For 9 crystals that contain scandium, the minimum direct gap, volume per atom and density were calculated with PBE using GPAW, and the results are collected in the table below.

| crystal | minimum direct gap (eV) | volume per atom (Å³) | density (g/cm³) |
|---|---|---|---|
| YScAl2O6 (I-42m) | 3.01 | 9.99 | 4.7 |
| ScAlBi2 (R3m) | 0.49 | 35.78 | 5.7 |
| ScAl2N3 (P3m1) | 3.05 | 11.97 | 3.3 |
| ScTaSn2O6 (Pmm2) | 2.10 | 14.33 | 6.5 |
| Ba2ScNbO6 (Fm-3m) | 2.70 | 14.24 | 5.9 |
| ScGaCu2O4 (P-3m1) | 1.33 | 12.30 | 5.2 |
| Sc2Ge3Te3Se3 (C2/m) | 0.58 | 26.10 | 5.4 |
| ScCuSO (Pmm2) | 0.49 | 15.01 | 4.3 |
| YScAlN3 (C2/m) | 1.29 | 11.61 | 4.8 |

The volume per atom and the minimum direct gap tend to move in opposite directions: crystals with a larger volume per atom mostly show a smaller minimum direct gap. The tendency does not hold for Ba2ScNbO6 and YScAlN3. The volume per atom is 14.24 Å³ for Ba2ScNbO6 and 11.61 Å³ for YScAlN3, but the minimum direct gap of Ba2ScNbO6, 2.70 eV, is larger than the 1.29 eV of YScAlN3.